For 15 crystals of two elements, we calculated the Debye temperature, mean nearest-neighbour distance and Fermi velocity with PBE in GPAW 26.7.0, and the results are collected in the table below.

```json
[
  {"crystal": "MgAg", "structure": "CsCl type", "elastic Debye temperature (K)": 276.80, "mean nearest-neighbour distance (Å)": 2.8876, "mean Fermi velocity (×10⁵ m/s)": 12.61},
  {"crystal": "Al2Cu", "structure": "antifluorite", "elastic Debye temperature (K)": 478.36, "mean nearest-neighbour distance (Å)": 2.5072, "mean Fermi velocity (×10⁵ m/s)": 11.40},
  {"crystal": "LuAu", "structure": "CsCl type", "elastic Debye temperature (K)": 197.89, "mean nearest-neighbour distance (Å)": 3.0625, "mean Fermi velocity (×10⁵ m/s)": 7.24},
  {"crystal": "HfIr3", "structure": "Cu3Au type", "elastic Debye temperature (K)": 370.53, "mean nearest-neighbour distance (Å)": 2.8034, "mean Fermi velocity (×10⁵ m/s)": 4.81},
  {"crystal": "LuAg", "structure": "CsCl type", "elastic Debye temperature (K)": 205.40, "mean nearest-neighbour distance (Å)": 3.0905, "mean Fermi velocity (×10⁵ m/s)": 6.15},
  {"crystal": "LaH2", "structure": "fluorite", "elastic Debye temperature (K)": 343.26, "mean nearest-neighbour distance (Å)": 2.4515, "mean Fermi velocity (×10⁵ m/s)": 4.99},
  {"crystal": "Al2Pd", "structure": "antifluorite", "elastic Debye temperature (K)": 330.49, "mean nearest-neighbour distance (Å)": 2.5759, "mean Fermi velocity (×10⁵ m/s)": 10.50},
  {"crystal": "NbCu", "structure": "P4/mmm", "elastic Debye temperature (K)": 337.56, "mean nearest-neighbour distance (Å)": 2.7603, "mean Fermi velocity (×10⁵ m/s)": 5.30},
  {"crystal": "NiRu2", "structure": "CdI2 type", "elastic Debye temperature (K)": 488.56, "mean nearest-neighbour distance (Å)": 2.6193, "mean Fermi velocity (×10⁵ m/s)": 3.58},
  {"crystal": "Al2Pt", "structure": "antifluorite", "elastic Debye temperature (K)": 284.55, "mean nearest-neighbour distance (Å)": 2.5772, "mean Fermi velocity (×10⁵ m/s)": 9.96},
  {"crystal": "CaTl", "structure": "CsCl type", "elastic Debye temperature (K)": 170.09, "mean nearest-neighbour distance (Å)": 3.3745, "mean Fermi velocity (×10⁵ m/s)": 9.03},
  {"crystal": "Cd2Pt", "structure": "antifluorite", "elastic Debye temperature (K)": 144.48, "mean nearest-neighbour distance (Å)": 2.7884, "mean Fermi velocity (×10⁵ m/s)": 10.57},
  {"crystal": "Mg2Pt", "structure": "antifluorite", "elastic Debye temperature (K)": 240.14, "mean nearest-neighbour distance (Å)": 2.7195, "mean Fermi velocity (×10⁵ m/s)": 9.63},
  {"crystal": "TaAl", "structure": "Cmmm", "elastic Debye temperature (K)": 325.40, "mean nearest-neighbour distance (Å)": 2.8312, "mean Fermi velocity (×10⁵ m/s)": 5.63},
  {"crystal": "VB2", "structure": "P6/mmm", "elastic Debye temperature (K)": 1127.00, "mean nearest-neighbour distance (Å)": 1.9223, "mean Fermi velocity (×10⁵ m/s)": 4.78}
]
```

At 1127.00 K, the Debye temperature of VB2 is the highest in the table. That of Cd2Pt, 144.48 K, is the lowest. With few exceptions, the mean nearest-neighbour distance is smaller where the Debye temperature is higher. One departure from this trend involves HfIr3 and Al2Pt: although the Debye temperature of HfIr3 is higher (370.53 K versus 284.55 K), its mean nearest-neighbour distance, 2.8034 Å, is larger than that of Al2Pt, 2.5772 Å.